Calculated minimum optical phonon frequency, Debye temperature and shear modulus of crystals of space group P-3m1

We calculate minimum optical phonon frequency, Debye temperature and shear modulus for 13 crystals of space group P-3m1 with MACE-MPA-0, using MACE, and list them below.

| crystal | min. optical phonon at Γ (cm⁻¹) | elastic Debye temperature (K) | shear modulus (GPa) |
|---|---|---|---|
| CdPb2Te3 | 33 | 148 | 15.50 |
| AlAu2BiO4 | 35 | 221 | 25.37 |
| Ni6Cu2AuSn3 | 42 | 228 | 27.13 |
| ScInCu2O4 | 36 | 366 | 36.15 |
| LuScO3 | 69 | 336 | 38.73 |
| Hf4Cr2BN | 31 | 258 | 41.74 |
| Hf4Ru2BN | 36 | 277 | 53.90 |
| TiTa2SiC2 | 40 | 355 | 61.78 |
| MnFe5 | 59 | 406 | 65.33 |
| AlIr2Si2 | 107 | 359 | 72.60 |
| YScAl2O6 | 121 | 672 | 85.93 |
| LuScAl2O6 | 104 | 623 | 97.77 |
| Zr3C2N | 128 | 733 | 182.64 |

At the top in minimum optical phonon frequency stands Zr3C2N with 128 cm⁻¹, at the bottom Hf4Cr2BN with 31 cm⁻¹. Crystals with a higher minimum optical phonon frequency tend to have a higher Debye temperature as well.

Compare LuScO3 with ScInCu2O4: the minimum optical phonon frequency of LuScO3 is higher at 69 cm⁻¹ (against 36 cm⁻¹), but its Debye temperature of 336 K is lower than the 366 K of ScInCu2O4. A further exception involves AlAu2BiO4 and Hf4Cr2BN. Of the two, AlAu2BiO4 has the higher minimum optical phonon frequency (35 cm⁻¹ versus 31 cm⁻¹) and yet the lower Debye temperature (221 K versus 258 K).